Computed band gap and ionisation energy of selected films that contain tellurium

The band gap and ionisation energy given here for 10 films that contain tellurium are calculated values (PBEsol, GPAW).

| crystal | crystal structure | film | band gap (eV) | ionisation energy (eV) |
|---|---|---|---|---|
| Mg3HgTe2S2(11-20) | P3m1 | 6.5 Å | 2.1 | 5.5 |
| Zn6TeSe3S2(100) | C2 | 11.9 Å | 1.6 | 5.5 |
| Ag2SnTe3(100) | Imm2 | 4.6 Å | 0.6 | 4.8 |
| ZnSnTe3(11-20) | R3m | 4.2 Å | 0.9 | 5.0 |
| HgTe(11-20) | wurtzite | 6.9 Å | 1.2 | 5.2 |
| LiBiTeSe(100) | Pmn2_1 | 4.5 Å | 1.2 | 4.9 |
| SiTe2(110) | I-42d | 20.0 Å | 0.9 | 5.4 |
| Zn2HgTe3(11-20) | P3m1 | 4.4 Å | 1.9 | 5.3 |
| Nb2Te3(010) | C2/m | 3.6 Å | 0.2 | 4.5 |
| Bi3SbTe3Se3(010) | Cm | 4.2 Å | 1.3 | 4.9 |

The band gap ranges from 0.2 eV for Nb2Te3(010) to 2.1 eV for Mg3HgTe2S2(11-20). With some exceptions, the crystals with a larger band gap are also those with a higher ionisation energy. Although the band gap of Bi3SbTe3Se3(010) (1.3 eV) is larger than that of SiTe2(110) (0.9 eV), the ionisation energy of Bi3SbTe3Se3(010) (4.9 eV) is lower than that of SiTe2(110) (5.4 eV).